### Minimum direct gaps of crystals of space group P2_1/c

Calculations with r2SCAN+D4 in VASP yielded the minimum direct gaps of 6 crystals of space group P2_1/c, which are listed below. Structural relaxation had been carried out beforehand using r2SCAN+D3(BJ). The mean atomic mass listed in the table follows from the composition and requires no calculation.

```
crystal  minimum direct gap (eV)  mean atomic mass (u)
InTeI                        2.0                   123
SiBr4                        4.8                    70
AsS                          2.0                    53
C5Br4                        2.1                    42
H2C3S2                       1.4                    15
H4C5                         3.3                     7
```

We find no systematic dependence of the mean atomic mass on the minimum direct gap among these crystals. The minimum direct gap is largest for SiBr4 (4.8 eV) and smallest for H2C3S2 (1.4 eV).